Calculated maximum atomic spin moments across crystals that contain nickel

Below are calculated maximum atomic spin moments for 11 crystals that contain nickel. The calculations used SCAN and ran in VASP. The structures themselves were not relaxed here. That was done before, with r2SCAN. No calculation went into the mean atomic mass. The formula determines it.

| crystal | max. spin moment of an atom (μB) | mean atomic mass (u) |
|---|---|---|
| LaNi4Pd (Cmmm) | 0.5 | 80 |
| LaNi5 (P6/mmm) | 0.5 | 72 |
| YNi3 (R-3m) | 0.4 | 66 |
| Co3NiGe2 (Pm) | 1.3 | 63 |
| Co6Ni2SiGe3 (Pm) | 1.3 | 60 |
| Co3NiSiGe (Pm) | 1.2 | 56 |
| Co6Ni2Si3Ge (Pm) | 1.2 | 52 |
| NiWO4 (P2/c) | 1.7 | 51 |
| Mn2FeNiO6 (R3) | 3.9 | 32 |
| Ti2FeNiO6 (R3) | 3.7 | 31 |
| NiCO3 (R-3c) | 1.7 | 24 |

As a rule, the mean atomic mass goes down as the maximum atomic spin moment goes up. It is a tendency, not a law. Co3NiGe2 and Co3NiSiGe go against the trend. The maximum atomic spin moment is 1.3 μB for Co3NiGe2 and 1.2 μB for Co3NiSiGe. But the mean atomic mass is 63 u for Co3NiGe2 and 56 u for Co3NiSiGe, so it is higher for Co3NiGe2.

Mn2FeNiO6 has the largest maximum atomic spin moment in the table, at 3.9 μB. YNi3 has the smallest, at 0.4 μB. On average, the maximum atomic spin moment is 2.8 μB for the 4 crystals that contain oxygen, and 0.9 μB for the others.